Crystals of three elements, with calculated band gaps

The following 13 crystals of three elements were calculated with G0W0@PBE in VASP, and the table reports their band gaps. The geometries were taken from an earlier relaxation performed with LDA. Unlike the other columns, the mean atomic mass is obtained from the formula rather than from the calculations.

```
crystal	structure	band gap (eV)	mean atomic mass (u)
MgTiO3	R-3	5.760	24.03
Al3GaO6	R3	7.804	24.67
CsBr2F	P4/mmm	4.191	77.93
AlGa2As3	P3m1	1.761	65.20
ZrHf3O8	P2/m	5.528	62.89
YAlN2	P-6m2	1.342	35.98
AlCuO2	P6_3/mmc	2.923	30.63
ScInN2	R-3m	3.077	46.95
KLaO2	R-3m	5.266	52.50
LiGaO2	P6_3/mmc	4.600	27.17
K3ClO	Pm-3m	2.832	33.75
RbCaCl3	cubic perovskite	7.622	46.38
TaAlO4	P-4m2	4.636	45.32
```

The band gaps range from 1.342 eV for YAlN2 to 7.804 eV for Al3GaO6. Comparing the band gap with the mean atomic mass across the table reveals no consistent pattern.